## Table of calculated band gaps for crystals of space group Cmmm

The table below lists the band gaps of 9 crystals of space group Cmmm, calculated with HSE06@PBE in GPAW. The atomic positions and cell parameters were fixed at the result of a preceding relaxation with r2SCAN. The mean atomic mass listed in the table is not a result of the calculations but follows directly from the chemical formula.

\begin{tabular}{lrr}
\hline
crystal & band gap (eV) & mean atomic mass (u) \\
\hline
Sr2I2O & 3.4 & 89.0 \\
HgPt3O6 & 1.0 & 88.2 \\
ZrSn2Pb3O9 & 3.8 & 72.9 \\
TaBi2SbO8 & 1.6 & 70.7 \\
Sr2Br2O & 4.7 & 70.2 \\
BaSrHf2O6 & 5.4 & 67.8 \\
Sr2Cl2O & 5.1 & 52.4 \\
CaBrCl & 6.3 & 51.8 \\
Sr3ZrSn2O9 & 4.4 & 49.0 \\
\hline
\end{tabular}

The band gap ranges from 1.0 eV for HgPt3O6 to 6.3 eV for CaBrCl. In general, the band gap is smaller where the mean atomic mass is higher, with some exceptions. Not every pair follows the trend, however. BaSrHf2O6 has a higher mean atomic mass than Sr3ZrSn2O9, with 67.8 u compared with 49.0 u, but its band gap of 5.4 eV is larger than the 4.4 eV of Sr3ZrSn2O9. Along the series Sr2Cl2O 5.1 eV, Sr2Br2O 4.7 eV, Sr2I2O 3.4 eV, in which a single element is exchanged for the one below it in its group, the band gap becomes smaller at each step. Sr2I2O and HgPt3O6 have nearly the same mean atomic mass (89.0 u and 88.2 u), yet their band gaps differ clearly, at 3.4 eV and 1.0 eV.